In a series of VASP calculations with PBEsol, the distance to the site's neighbours, change in volume per atom and substitution energy were determined for 10 gold-doped crystals, and the table summarizes the outcome.

| crystal | crystal structure | defect | mean distance to neighbours (Å) | change in volume (%) | substitution energy (eV) |
|---|---|---|---|---|---|
| BeTeO4 | I-4 | Au-doped, cell of 30 atoms | 2.0687 | 6.6 | 6.9 |
| HfTiNi2O6 | R3 | Au-doped, cell of 40 atoms | 2.2458 | 2.2 | 3.1 |
| HfNi2Si2 | I4/mmm | Au-doped, cell of 25 atoms | 2.4001 | 2.5 | 1.6 |
| Co | hcp | Au-doped, cell of 36 atoms | 2.5255 | 2.0 | 0.9 |
| Cd3HgSe4 | P3m1 | Au-doped, cell of 32 atoms | 2.5625 | -0.9 | 1.9 |
| Al3CoCu | P3m1 | Au-doped, cell of 30 atoms | 2.6455 | 1.6 | -0.3 |
| ZnNiSb | half-Heusler | Au-doped, cell of 24 atoms | 2.6953 | 3.2 | 0.5 |
| Ir | hcp | Au-doped, cell of 36 atoms | 2.7572 | 0.5 | 1.3 |
| TiPd2 | I4/mmm | Au-doped, cell of 27 atoms | 2.8933 | 0.6 | 0.0 |
| Ca2Mg3In | R-3m | Au-doped, cell of 24 atoms | 2.9088 | -2.6 | -1.1 |

The substitution energy and the distance to the site's neighbours broadly move in opposite directions, so that crystals whose substitution energy is higher usually have a smaller distance to the site's neighbours. Not all crystals follow the trend, as Au-doped Ir and Au-doped Al3CoCu show. The substitution energy is higher for Au-doped Ir (1.3 eV versus -0.3 eV), but the distance to the site's neighbours of Au-doped Ir, 2.7572 Å, is larger than that of Au-doped Al3CoCu, 2.6455 Å. The distance to the site's neighbours spans a range from 2.0687 Å for Au-doped BeTeO4 up to 2.9088 Å for Au-doped Ca2Mg3In. The defects carry no charge, and their energies assume that atoms are exchanged with the pure elements.